A table of 9 point defects in crystals that contain copper is given below, with the change in volume per atom and distance to the site's neighbours of each. These quantities were computed with PBE, and VASP 6.6.1 was used for the calculations.

| crystal | crystal structure | defect | change in volume (%) | mean distance to neighbours (Å) |
|---|---|---|---|---|
| Al4CuPt3 | R3 | 25% Cd | 5.915 | 2.75 |
| InCuSe2 | I-42d | 12.5% Pb | 5.034 | 2.93 |
| Mg2ZnCu3 | R-3m | Cd-doped, cell of 24 atoms | 2.415 | 2.62 |
| LaCuTeO | P4/nmm | 12.5% Mg | 2.112 | 2.91 |
| GaInCu2Se4 | I-4 | Hg-doped, cell of 32 atoms | 1.336 | 2.68 |
| Cu2Pt | P-3m1 | Au-doped, cell of 27 atoms | 0.752 | 2.72 |
| GaCuTeS | I2_12_12_1 | As-doped, cell of 32 atoms | 0.726 | 2.42 |
| Co2CuS4 | spinel | 6.25% P | −0.101 | 2.25 |
| MgZrCu2C2 | P4/mmm | 25% N | −1.459 | 1.92 |

It can be seen that change in volume per atom and distance to the site's neighbours mostly rise together: the crystals with a larger change in volume per atom usually have a larger distance to the site's neighbours. An exception to this tendency is formed by Cd-doped Mg2ZnCu3 and Au-doped Cu2Pt. The change in volume per atom of Cd-doped Mg2ZnCu3 is larger (2.415 % against 0.752 %), yet its distance to the site's neighbours (2.62 Å) is smaller than that of Au-doped Cu2Pt (2.72 Å). The largest distance to the site's neighbours in the table is found for InCuSe2 with 12.5% Pb (2.93 Å), and the smallest distance to the site's neighbours for MgZrCu2C2 with 25% N (1.92 Å).